## Table of crystals of two elements with their Young's modulus, density and elastic constant C11

For 11 crystals of two elements, the table gives Young's modulus, density and elastic constant C11. Everything in it was computed with CHGNet 0.3.0 in the chgnet package. The mean atomic mass isn't a calculated result. It follows directly from the formula.

```
crystal	structure	Young's modulus (GPa)	density (g/cm³)	C11 (GPa)	mean atomic mass (u)
HfN	rock salt	127.34	13.7	325	96
MoO3	P4/nmm	124.02	4.0	216	36
HfV	CsCl type	55.63	10.7	194	115
MnNi	CsCl type	75.52	7.6	160	57
Al2O3	R-3c	295.21	3.9	400	20
GeC	rock salt	248.55	6.8	358	42
SnO2	rutile	147.40	6.6	171	50
NbSi2	P6_222	76.64	5.6	212	50
WSi2	P6_422	65.66	9.8	179	80
FeSi	P2_13	81.54	6.4	125	42
HfC	rock salt	238.61	12.6	373	95
```

Of all the crystals listed, Al2O3 has the highest elastic constant C11 and FeSi the lowest elastic constant C11: 400 GPa and 125 GPa, respectively. Crystals with a higher Young's modulus mostly have a higher elastic constant C11 as well, though not in every case. One exception is FeSi compared with HfV: the Young's modulus of FeSi is higher (81.54 GPa against 55.63 GPa), but its elastic constant C11 is lower, at 125 GPa against 194 GPa. The mean elastic constant C11 is 172 GPa among the 3 crystals that contain silicon and 275 GPa among the remaining ones.